For each of 18 point defects in crystals that contain indium, the table shows the maximum shift of a host atom and defect formation energy. These are calculated values (MACE-MPA-0+D3(BJ), MACE 0.3.16).

| crystal | crystal structure | defect | max. shift of a host atom (Å) | defect formation energy (eV) |
|---|---|---|---|---|
| Sc3AlInN5 | Imm2 | Sc vacancy (site 1 of 3), cell of 29 atoms | 0.19 | 7.748 |
| Sc3AlIn2N6 | P4mm | Sc vacancy (site 2 of 3), cell of 47 atoms | 0.25 | 6.798 |
| GaIn3O6 | R3 | O vacancy (site 2 of 2), cell of 39 atoms | 0.19 | 4.698 |
| ScInO3 | R32 | O vacancy (site 1 of 2), cell of 39 atoms | 0.28 | 4.389 |
| GaInO3 | R-3 | Cu interstitial, cell of 41 atoms | 0.26 | 3.029 |
| Ga2InAs3 | P3m1 | Ga vacancy (site 1 of 4), cell of 35 atoms | 0.36 | 2.776 |
| GaIn3Te2Se2 | P3m1 | Se vacancy (next to 3 In), cell of 31 atoms | 0.32 | 2.430 |
| Ga2In2TeSe3 | P3m1 | Te interstitial, cell of 33 atoms | 3.23 | 2.319 |
| Al2InAs3 | P3m1 | In vacancy, cell of 23 atoms | 0.48 | 2.288 |
| Al2GaInO6 | P-3m1 | O interstitial, cell of 31 atoms | 0.70 | 1.896 |
| AlInCdTe4 | I-4 | Cd vacancy, cell of 34 atoms | 0.35 | 1.744 |
| Ga4In3As7 | R3m | As vacancy (site 1 of 7), cell of 41 atoms | 0.57 | 1.456 |
| GaInAs2 | Cm | As vacancy (site 6 of 6), cell of 23 atoms | 0.60 | 1.414 |
| Al2InSb3 | P3m1 | Cu interstitial, cell of 25 atoms | 0.23 | 1.151 |
| In2SbAs | P3m1 | Sb-on-In antisite (next to 1 As and 3 Sb), cell of 36 atoms | 0.08 | 1.076 |
| Ga2In3Sb2As3 | R3m | As-on-In antisite (next to 1 As and 3 Sb), cell of 30 atoms | 0.16 | 0.877 |
| GaInCu2O4 | P-3m1 | Li interstitial, cell of 33 atoms | 0.31 | -0.859 |
| Ga7InSe8 | P3m1 | Li interstitial, cell of 49 atoms | 0.13 | -1.359 |

The defect formation energy is highest for the Sc vacancy in Sc3AlInN5 (7.748 eV) and lowest for the Li interstitial in Ga7InSe8 (-1.359 eV). Sorting by maximum shift of a host atom leaves the defect formation energy scattered without a visible pattern. The mean defect formation energy is 6.312 eV among the 3 crystals that contain scandium and 1.662 eV among the others.